**A table of crystals that contain carbon: refractive index, maximum zone-centre phonon frequency without LO shift, band gap and effective electron mass**

Here are 10 crystals that contain carbon, each with its refractive index, maximum zone-centre phonon frequency without LO shift, band gap and effective electron mass as calculated using PBE in VASP.

| crystal | long-wavelength refractive index | max. phonon at Γ, no LO shift (cm⁻¹) | band gap (eV) | electron mass (mₑ) |
|---|---|---|---|---|
| Si2GeC3 (P6_3mc) | 2.723 | 902.7 | 1.9 | 0.44 |
| Si5GeSnC5 (R3) | 3.065 | 771.7 | 1.6 | 0.36 |
| K2CO3 (P6_3/mmc) | 1.503 | 1371.9 | 3.3 | 0.61 |
| BaCSNCl (P2_1/m) | 1.821 | 2077.2 | 4.1 | 1.31 |
| LiC (Immm) | 1.819 | 1881.9 | 3.3 | 0.60 |
| Si7SnC8 (Pm) | 2.738 | 894.9 | 1.5 | 0.36 |
| CdCO3 (R-3c) | 1.823 | 1353.6 | 2.6 | 0.56 |
| CO2 (P6_222) | 1.827 | 1203.9 | 6.0 | 1.25 |
| SnC7 (P-43m) | 2.744 | 1149.3 | 1.4 | 0.48 |
| GeC7 (P-43m) | 2.585 | 1190.3 | 2.4 | 0.43 |

For refractive index, Si5GeSnC5 sits at the upper end of the table with 3.065 and K2CO3 at the lower end with 1.503. The refractive index and the maximum zone-centre phonon frequency without LO shift pull in opposite directions for most of these crystals, a higher refractive index generally coming with a lower maximum zone-centre phonon frequency without LO shift.

One pair that breaks the pattern is BaCSNCl and K2CO3. Although BaCSNCl has a higher refractive index (1.821, compared with 1.503 for K2CO3), its maximum zone-centre phonon frequency without LO shift is higher (2077.2 cm⁻¹, compared with 1371.9 cm⁻¹). LiC (1.819) and CdCO3 (1.823) are a near match in refractive index. In maximum zone-centre phonon frequency without LO shift, however, they stand well apart, at 1881.9 cm⁻¹ and 1353.6 cm⁻¹.